A computational survey of mean nearest-neighbour distance, density of states near the Fermi level, net spin moment per atom and degree of spin polarisation near the Fermi level in crystals of space group P6/mmm

The table below summarises the mean nearest-neighbour distance, density of states near the Fermi level, net spin moment per atom and degree of spin polarisation near the Fermi level of 8 crystals of space group P6/mmm. All values were obtained from PBEsol calculations performed in Quantum ESPRESSO.

```
crystal  mean nearest-neighbour distance (Å)  DOS within 0.2 eV of the Fermi level (states/eV per atom)  net moment per atom (μB)  degree of spin polarisation (%)
CdCo                                   2.578                                                      0.778                      0.68                            53.33
CoSb                                   2.559                                                      0.779                      0.17                            18.44
TiGa2                                  2.591                                                      0.884                      0.12                            26.47
CrP2                                   2.440                                                      0.951                      0.71                            41.79
YIn2Ru3                                2.760                                                      1.090                      0.27                            19.93
YCo5                                   2.461                                                      1.509                      1.18                            78.32
LaCo5                                  2.499                                                      1.540                      1.15                            80.45
Ni                                     2.305                                                      1.982                      0.63                            80.97
```

YIn2Ru3 shows the largest mean nearest-neighbour distance of the set (2.760 Å). At the other end lies Ni, with 2.305 Å. In broad terms, the mean nearest-neighbour distance tends to be smaller where the degree of spin polarisation near the Fermi level is higher. TiGa2 and CoSb run counter to this tendency. The degree of spin polarisation near the Fermi level of TiGa2 (26.47 %) exceeds that of CoSb (18.44 %), whereas the mean nearest-neighbour distance of TiGa2 (2.591 Å) is larger than that of CoSb (2.559 Å).